You'll find 16 crystals that contain sulfur listed below together with their density and mean nearest-neighbour distance, each calculated with N12 using VASP 6.6.1. Calculations of this kind can't tell us whether all of these crystals can actually be made, and some of them exist only on paper.

```json
[
  {"crystal": "Hg2SeS (I-42d)", "density (g/cm³)": 7.7, "mean nearest-neighbour distance (Å)": 2.5930},
  {"crystal": "HgSnPbS3 (P3m1)", "density (g/cm³)": 7.3, "mean nearest-neighbour distance (Å)": 2.8397},
  {"crystal": "Ag2HgSnTe3S (Cc)", "density (g/cm³)": 6.4, "mean nearest-neighbour distance (Å)": 2.6177},
  {"crystal": "CdAg2SnTe3S (Cc)", "density (g/cm³)": 5.8, "mean nearest-neighbour distance (Å)": 2.6102},
  {"crystal": "InCuSeS (I2_12_12_1)", "density (g/cm³)": 5.3, "mean nearest-neighbour distance (Å)": 2.3769},
  {"crystal": "InCuSeS (P-4)", "density (g/cm³)": 5.3, "mean nearest-neighbour distance (Å)": 2.3812},
  {"crystal": "BaPdS3 (P6_3/mmc)", "density (g/cm³)": 5.1, "mean nearest-neighbour distance (Å)": 2.5548},
  {"crystal": "Cu2AgSbS4 (I-42m)", "density (g/cm³)": 4.9, "mean nearest-neighbour distance (Å)": 2.3329},
  {"crystal": "CuInS2 (I-42d)", "density (g/cm³)": 4.8, "mean nearest-neighbour distance (Å)": 2.3440},
  {"crystal": "ZnCu2GeS4 (I-42m)", "density (g/cm³)": 4.5, "mean nearest-neighbour distance (Å)": 2.2568},
  {"crystal": "BeCu3S4 (P-43m)", "density (g/cm³)": 4.2, "mean nearest-neighbour distance (Å)": 2.1244},
  {"crystal": "AlAgS2 (I-42d)", "density (g/cm³)": 4.0, "mean nearest-neighbour distance (Å)": 2.3112},
  {"crystal": "BaS2 (Immm)", "density (g/cm³)": 3.8, "mean nearest-neighbour distance (Å)": 2.4410},
  {"crystal": "AlAgSiS4 (I-4)", "density (g/cm³)": 3.2, "mean nearest-neighbour distance (Å)": 2.1865},
  {"crystal": "MgZnS2 (R-3m)", "density (g/cm³)": 2.9, "mean nearest-neighbour distance (Å)": 2.2264},
  {"crystal": "CaS2 (Immm)", "density (g/cm³)": 2.6, "mean nearest-neighbour distance (Å)": 2.3441}
]
```

The table suggests that the mean nearest-neighbour distance tends to be larger in crystals whose density is higher, at least as a rule. The trend breaks down for Cu2AgSbS4 and BaS2. Although Cu2AgSbS4 has the higher density of the two (4.9 g/cm³ and 3.8 g/cm³), its mean nearest-neighbour distance is smaller than that of BaS2 (2.3329 Å and 2.4410 Å). HgSnPbS3 has the largest mean nearest-neighbour distance in the table, at 2.8397 Å, and BeCu3S4 the smallest, at 2.1244 Å.